### Calculated values of electron affinity, band gap and ionisation energy for films that contain oxygen

Listed below are 10 films that contain oxygen. For each, the electron affinity, band gap and ionisation energy were obtained by calculation with r2SCAN in VASP. Before these calculations, the structures were relaxed with LDA.

```
crystal        crystal structure                    film  electron affinity (eV)  band gap (eV)  ionisation energy (eV)
CsKO(110)           half-Heusler                  11.7 Å                    0.77          1.408                    2.18
MgZnO2(11-20)                R3m                   4.8 Å                    3.12          2.462                    5.58
GeO2(0001)                P3_121                   5.6 Å                    5.78          2.481                    8.26
CaO(110)               rock salt                  13.3 Å                    1.05          2.687                    3.74
TiO2(110)               P4_2/mnm                   6.4 Å                    5.04          2.844                    7.88
ZrHfO4(110)               I4_1/a                   5.3 Å                    1.94          3.330                    5.27
SiO2(001)               P4_32_12                   5.2 Å                    3.92          3.995                    7.92
Gd2O3(0001)                P-3m1                  11.5 Å                    1.83          4.226                    6.05
ZrO2(100)                 Pca2_1                   5.2 Å                    3.42          4.243                    7.67
Si2N2O(110)                    –  14 Å, N at the surface                    2.61          4.330                    6.94
```

Crystals with a larger electron affinity tend to have a higher ionisation energy as well. An exception is MgZnO2(11-20) compared with Gd2O3(0001). Although MgZnO2(11-20) has the larger electron affinity, 3.12 eV against 1.83 eV, its ionisation energy of 5.58 eV is lower than the 6.05 eV of Gd2O3(0001). The electron affinity ranges from 0.77 eV for CsKO(110) to 5.78 eV for GeO2(0001).